The table below lists the density of states near the Fermi level and minimum optical phonon frequency of 10 crystals that contain cobalt, all calculated with PBE in VASP.

```
crystal                DOS within 0.2 eV of the Fermi level (states/eV per atom)  min. optical phonon at Γ (cm⁻¹)
Co2NiSi6 (I4/mmm)                                                            0.3                            144.0
CoAuSi2 (Pmc2_1)                                                             0.3                             54.6
ZrHfCo4Si4 (C2/m)                                                            0.5                             99.6
HfCo3C2 (P6/mmm)                                                             0.7                             94.8
CoRu2Mo (P4/mmm)                                                             0.9                            125.3
FeCo3 (Cu3Au type)                                                           1.0                            189.4
AlCoAgIr (F-43m)                                                             1.1                            129.6
TiCo3 (Cu3Au type)                                                           1.1                            176.3
CoNiSi (half-Heusler)                                                        1.5                            227.0
Co3Ru (Cu3Au type)                                                           1.6                            174.8
```

The mean density of states near the Fermi level is 0.7 states/eV per atom among the 4 entries that contain silicon and 1.1 states/eV per atom among those that do not. Broadly, where the minimum optical phonon frequency is higher, the density of states near the Fermi level is higher too. Compare Co2NiSi6 and HfCo3C2. Co2NiSi6 has the higher minimum optical phonon frequency, 144.0 cm⁻¹ against 94.8 cm⁻¹, yet the density of states near the Fermi level of Co2NiSi6, at 0.3 states/eV per atom, is lower than the 0.7 states/eV per atom of HfCo3C2.